## On the volume per atom and density of crystals of two elements

Using GPAW with PBE, we computed volume per atom and density for 14 crystals of two elements. The values follow.

\begin{tabular}{lrrr}
\hline
crystal & structure & volume per atom (Å³) & density (g/cm³) \\
\hline
Ga3Pt2 & P-3m1 & 17.02 & 11.7 \\
KS & P-62m & 31.44 & 1.9 \\
Ta3Sn & Pm-3n & 18.82 & 14.6 \\
WB2 & P6\_3/mmc & 9.23 & 12.3 \\
GaP & wurtzite & 21.30 & 3.9 \\
W2C & P-31m & 12.62 & 16.7 \\
InI & CsCl type & 37.80 & 5.3 \\
Fe2As & P-62m & 12.68 & 8.1 \\
MgZn & CsCl type & 17.98 & 4.1 \\
OsMo3 & Pm-3n & 15.49 & 12.8 \\
Na2Te & P6\_3/mmc & 28.33 & 3.4 \\
K2O & P-3 & 21.59 & 2.4 \\
Si2Sn & P3m1 & 25.29 & 3.8 \\
Li3As & P6/mmm & 21.95 & 1.8 \\
\hline
\end{tabular}

A higher density mostly goes with a smaller volume per atom. This does not hold for InI and K2O. Although InI has the higher density (5.3 g/cm³ against 2.4 g/cm³), its volume per atom of 37.80 Å³ is larger than the 21.59 Å³ of K2O. Heavier atoms on average, 120.86 u against 31.40 u, make InI denser than K2O, even though each atom of InI takes up more room. InI shows the largest volume per atom here (37.80 Å³), while WB2 shows the smallest (9.23 Å³).